Using VASP with PBE, the transverse speed of sound, density of states near the Fermi level, minimum optical phonon frequency and bulk modulus were calculated for 6 crystals of three elements, and the table below gives the values.

| crystal | transverse speed of sound (km/s) | DOS within 0.2 eV of the Fermi level (states/eV per atom) | min. optical phonon at Γ (cm⁻¹) | bulk modulus (GPa) |
|---|---|---|---|---|
| GaCuSi (half-Heusler) | 1.615 | 0.3 | 109 | 84.89 |
| Ni2AuIr (Pmmm) | 2.184 | 1.5 | 79 | 194.67 |
| ZrTaSi2 (R-3m) | 2.760 | 0.6 | 136 | 135.10 |
| Al3CuPt (P3m1) | 3.140 | 0.2 | 107 | 124.32 |
| ZrWN (P3m1) | 3.209 | 0.3 | 128 | 230.70 |
| Al4RhRu3 (Im-3m) | 3.654 | 0.7 | 108 | 202.85 |

Within this set, the density of states near the Fermi level and the minimum optical phonon frequency do not follow each other in any clear way. With 136 cm⁻¹, ZrTaSi2 shows the highest minimum optical phonon frequency of the set, whereas Ni2AuIr, at 79 cm⁻¹, shows the lowest minimum optical phonon frequency.